## The maximum atomic spin moment and maximum gap near the Fermi level of point defects in crystals that contain aluminium

This table contains 15 point defects in crystals that contain aluminium together with their maximum atomic spin moment and maximum gap near the Fermi level. None of the values were taken from elsewhere, since I calculated all of them with LDA in SIESTA. All structures were taken from an earlier relaxation with PBE.

```
crystal     crystal structure                                               defect  max. spin moment of an atom (μB)  max. gap near the Fermi level (eV)
YAlO3                    R-3c                           Zn-doped, cell of 40 atoms                             0.093                               4.990
ScAlO3                    R3c                           Cd-doped, cell of 40 atoms                             0.098                               4.204
ScAl2InO6                  R3           Al vacancy (site 2 of 2), cell of 39 atoms                             0.378                               3.223
Al2GaInO6                  Cm           Al vacancy (6-fold site), cell of 29 atoms                             0.642                               2.399
Al3GaO6                    Cm                           Ge-doped, cell of 40 atoms                             0.300                               2.369
Al3InO6                    R3                                              4.17% N                             0.610                               2.352
AlN               zinc blende                         Al vacancy, cell of 53 atoms                             0.614                               2.175
AlInO3                    R3c                         Al vacancy, cell of 39 atoms                             0.342                               2.168
AlGaO3                     Cm                                              8.33% N                             0.703                               2.074
Sc3Al2InN6               P3m1                           Hg-doped, cell of 36 atoms                             0.145                               1.739
AlIn3O6                    R3                         Al vacancy, cell of 39 atoms                             0.322                               1.491
ScAlN2                   P3m1  N vacancy (next to 3 Al and 1 Sc), cell of 35 atoms                             0.258                               1.469
AlGaB4N6                 P3m1                           Pb-doped, cell of 48 atoms                             0.362                               1.176
AlInS3                    R-3                         In vacancy, cell of 29 atoms                             0.475                               0.844
AlGaIn2O6               P-6m2                            P-doped, cell of 30 atoms                             0.488                               0.437
```

I also checked whether the maximum gap near the Fermi level depends on the maximum atomic spin moment, but the values in the table show no clear link. The mean maximum atomic spin moment is 0.220 μB among the 4 crystals that contain scandium and 0.450 μB among those that do not.